Values of minimum direct gap and ionisation energy in films with (001) faces

The minimum direct gap and ionisation energy in this table rest on calculations with LDA in CP2K and cover 12 films with (001) faces. A separate method, r2SCAN, supplies the relaxed crystal structures used here.

\begin{tabular}{lrrrr}
\hline
crystal & crystal structure & film & minimum direct gap (eV) & ionisation energy (eV) \\
\hline
NaMgF3(001) & Pnma & 10.7 Å & 5.705 & 8.325 \\
CaMoO4(001) & I4\_1/a & 5.7 Å & 3.540 & 7.663 \\
TiO2(001) & C2/m & 12.5 Å & 2.708 & 7.211 \\
NaIO4(001) & I4\_1/a & 8.5 Å & 2.519 & 8.374 \\
MgInBr3(001) & Pnma & 15.1 Å & 2.333 & 6.089 \\
CaSe(001) & rock salt & 11.8 Å & 2.114 & 5.094 \\
SiGe(001) & C2/c & 4.8 Å, H-capped & 1.933 & 4.866 \\
KNaTe(001) & Pnma & 4.6 Å & 1.894 & 3.457 \\
Na4ZnCdS4(001) & I222 & 16.3 Å & 1.888 & 4.940 \\
Na3SbS4(001) & I-43m & 17.8 Å & 1.829 & 6.168 \\
Cs2Se(001) & Pnma & 5.3 Å & 1.164 & 2.417 \\
YSc4N5(001) & I4/m & 4.6 Å & 0.461 & 3.571 \\
\hline
\end{tabular}

A higher ionisation energy generally goes along with a larger minimum direct gap in this table, although the trend is not strict. Na3SbS4(001) runs against this trend. Its ionisation energy is higher than that of SiGe(001) (6.168 eV against 4.866 eV), yet its minimum direct gap is smaller (1.829 eV against 1.933 eV). Among the crystals that contain oxygen, 3 in number, the ionisation energy averages 7.749 eV. Among the rest it averages 4.992 eV.